Defect formation energy and outward shift of the neighbours of hafnium vacancies in crystals that contain oxygen

This entry gives defect formation energy and outward shift of the neighbours for 9 hafnium vacancies in crystals that contain oxygen. The values come from PET-OMat-S+D3(BJ) calculations in UPET.

| crystal | crystal structure | defect | defect formation energy (eV) | mean outward shift of neighbours (Å) |
|---|---|---|---|---|
| ZrHf2TiO8 | C2/m | Hf vacancy, cell of 35 atoms | 16.986 | 0.15 |
| ZrHfO4 | I4_1/a | Hf vacancy, cell of 23 atoms | 16.805 | 0.16 |
| Zr2HfTiO8 | I-4 | Hf vacancy, cell of 47 atoms | 16.779 | 0.22 |
| HfO2 | P2_1/c | Hf vacancy, cell of 23 atoms | 16.707 | 0.17 |
| ZrHf3O8 | P-4m2 | Hf vacancy (site 2 of 2), cell of 47 atoms | 16.640 | 0.16 |
| HfZn2SnO6 | R3 | Hf vacancy, cell of 39 atoms | 16.108 | 0.13 |
| HfTiO4 | Pmma | Hf vacancy, cell of 23 atoms | 15.862 | -0.15 |
| CaHfO2F2 | R3m | Hf vacancy, cell of 23 atoms | 15.551 | 0.15 |
| Rb2Hf2O5 | P4/mmm | Hf vacancy, cell of 35 atoms | 14.006 | 0.26 |

The outward shift of the neighbours of the Hf vacancy in Rb2Hf2O5 is 0.26 Å, the largest here. The outward shift of the neighbours of the Hf vacancy in HfTiO4 is -0.15 Å, the smallest here. Sorting by defect formation energy does not put the outward shift of the neighbours in any clear order. Mean outward shift of the neighbours: 0.07 Å for the 3 crystals that contain titanium, 0.17 Å for the rest.